**A survey of electron affinity, band gap and ionisation energy in films with (110) faces**

The table below lists the electron affinity, band gap and ionisation energy of 8 films with (110) faces, all calculated with BLYP in VASP. Before these calculations, all structures were relaxed with PBEsol.

| crystal | crystal structure | film | electron affinity (eV) | band gap (eV) | ionisation energy (eV) |
|---|---|---|---|---|---|
| BeSnP2(110) | I-42d | 7.6 Å | 4.3 | 0.7 | 5.0 |
| Ge(110) | Ia-3 | 4.9 Å, H-capped | 3.3 | 1.4 | 4.6 |
| Al2SbAs(110) | – | 8 Å, Sb at the surface | 3.8 | 0.6 | 4.5 |
| GaAlN2(110) | P4/mmm | 10.3 Å | 3.4 | 0.6 | 4.0 |
| HfPtSn2Te8(110) | – | 11 Å, Hf at the surface | 4.3 | 0.3 | 4.6 |
| AlAs(110) | – | 8 Å, As at the surface | 3.9 | 1.3 | 5.2 |
| ScPdSb(110) | half-Heusler | 4.4 Å | 3.3 | 0.5 | 3.7 |
| Al2AsP(110) | – | 8 Å, P at the surface | 3.9 | 1.4 | 5.3 |

If we separate out the 3 crystals that contain arsenic, their mean band gap comes to 1.1 eV, while the rest average 0.7 eV. On the whole, the band gap is larger in crystals whose ionisation energy is higher, although not in every case. One exception is HfPtSn2Te8(110): its ionisation energy of 4.6 eV is higher than that of GaAlN2(110) (4.0 eV), but its band gap, 0.3 eV, is smaller than the 0.6 eV of GaAlN2(110).